Listed below are the calculated defect formation energy, maximum shift of a host atom and outward shift of the neighbours of 9 point defects in crystals that contain boron. The calculations were done with PET-OMAD-S in UPET.

\begin{tabular}{lrrrrr}
\hline
crystal & crystal structure & defect & defect formation energy (eV) & max. shift of a host atom (Å) & mean outward shift of neighbours (Å) \\
\hline
AlB4Sb4N & R3m & Al-on-B antisite (site 3 of 4), cell of 30 atoms & 1.02 & 0.26 & 0.244 \\
SiB3 & Imma & Si vacancy (site 2 of 2), cell of 31 atoms & 3.27 & 0.18 & 0.163 \\
GaBAs2 & R3m & As-on-Ga antisite, cell of 28 atoms & 1.54 & 0.15 & 0.087 \\
B & R-3m & B vacancy (7-fold site), cell of 47 atoms & 3.01 & 0.14 & 0.025 \\
MgHfB4 & Pmmm & Mg-on-Hf antisite, cell of 24 atoms & 2.81 & 0.04 & 0.023 \\
MgAlB4 & Immm & Al vacancy, cell of 23 atoms & 1.79 & 0.04 & 0.022 \\
NbB2 & P6/mmm & B vacancy, cell of 23 atoms & -0.31 & 0.03 & 0.002 \\
AlBSbAs & P1 & As-on-Sb antisite (next to 2 Al and 2 B), cell of 48 atoms & -0.52 & 0.16 & -0.140 \\
In4BSb3As2 & R3m & Sb vacancy (next to 4 In), cell of 29 atoms & 1.07 & 0.60 & -0.406 \\
\hline
\end{tabular}

The outward shift of the neighbours does not follow the maximum shift of a host atom in any obvious way here. The maximum shift of a host atom is largest for the Sb vacancy in In4BSb3As2 (0.60 Å) and smallest for the B vacancy in NbB2 (0.03 Å).

All defects are treated as neutral. Their energies are given for atoms exchanged with the pure elements.